Each row of the table is one of 10 crystals that contain phosphorus, and the columns give the minimum optical phonon frequency and maximum zone-centre phonon frequency without LO shift. All values come from calculations with PBE, run in VASP.

```
crystal        structure  min. optical phonon at Γ (cm⁻¹)  max. phonon at Γ, no LO shift (cm⁻¹)
Hf2Ge2PI            P4mm                            67.63                                228.20
In4As3P             P3m1                            33.18                                294.44
CsHf2P2           I4/mmm                            33.63                                319.30
ZrIrP2            P4/nmm                            58.44                                357.47
AlTlAsP             Pmm2                            59.57                                381.78
AlInSbP              R3m                            51.62                                397.59
Al4In4Sb3AsP4        R3m                            46.64                                405.61
AlSbPN               R3m                           113.42                                582.41
LiZr2PO6          P4/mmm                          -396.87                                793.05
LuPO4           I4_1/amd                           123.31                               1009.31
```

Comparing the minimum optical phonon frequency with the maximum zone-centre phonon frequency without LO shift across the table, no clear pattern appears. LuPO4 has the highest maximum zone-centre phonon frequency without LO shift in this set, 1009.31 cm⁻¹, while Hf2Ge2PI has the lowest, 228.20 cm⁻¹.

In the phonon tables, a negative frequency is the usual way of writing an imaginary one. Such a value means that the structure is not stable in this form.